### Calculated lattice parameter a and density for crystals of the CsCl type that contain oxygen

The lattice parameter a and density given below for 10 crystals of the CsCl type that contain oxygen come from calculations with PBE in VASP 6.6.1. Unlike the other columns, the mean atomic mass comes straight from the chemical formula and was not calculated.

| crystal | a (Å) | density (g/cm³) | mean atomic mass (u) |
|---|---|---|---|
| NiO | 2.583 | 7.19 | 37 |
| FeO | 2.647 | 6.43 | 36 |
| SrO | 3.141 | 5.55 | 52 |
| TmO | 2.909 | 12.47 | 92 |
| GaO | 2.835 | 6.25 | 43 |
| OsO | 2.794 | 15.75 | 103 |
| SeO | 2.921 | 6.33 | 47 |
| CO | 2.496 | 3.00 | 14 |
| SmO | 3.043 | 9.80 | 83 |
| RhO | 2.760 | 9.40 | 59 |

The density is highest for OsO (15.75 g/cm³) and lowest for CO (3.00 g/cm³). The mean atomic mass and the density broadly rise together: a higher mean atomic mass usually comes with a higher density. A counterexample is SrO, whose mean atomic mass (52 u) is higher than that of NiO (37 u) but whose density (5.55 g/cm³) is lower than the value for NiO (7.19 g/cm³). Density is the mean atomic mass divided by the volume per atom, and this explains why SrO is less dense than NiO despite its heavier atoms: each atom takes up more room, 15.49 Å³ compared with 8.62 Å³.